**Results for crystals of space group P3m1: minimum direct gaps**

The table lists the minimum direct gaps of 10 crystals of space group P3m1, calculated with MS2 in GPAW 26.7.0. These calculations were performed on structures previously relaxed with PBEsol. The values of mean atomic mass were taken from the formulas and were not part of the computed results.

```
crystal    minimum direct gap (eV)  mean atomic mass (u)
Y2GaN3                       1.444                    48
Zn5CdS6                      2.033                    53
AlIn3As4                     0.487                    84
GaAlAs2                      1.168                    62
AlGaInAs3                    0.564                    73
GaAlSb2                      0.493                    85
GaAlP2                       2.178                    40
GaAlN2                       3.086                    31
Al2GaP3                      2.676                    36
NaAsTeSe                     0.700                    76
```

In most cases, a higher mean atomic mass was accompanied by a smaller minimum direct gap. Compared with Y2GaN3, Zn5CdS6 had a higher mean atomic mass (53 u against 48 u) but a larger minimum direct gap (2.033 eV against 1.444 eV), contrary to the trend. The largest minimum direct gap in the set belonged to GaAlN2, at 3.086 eV, while AlIn3As4 had the smallest minimum direct gap, at 0.487 eV.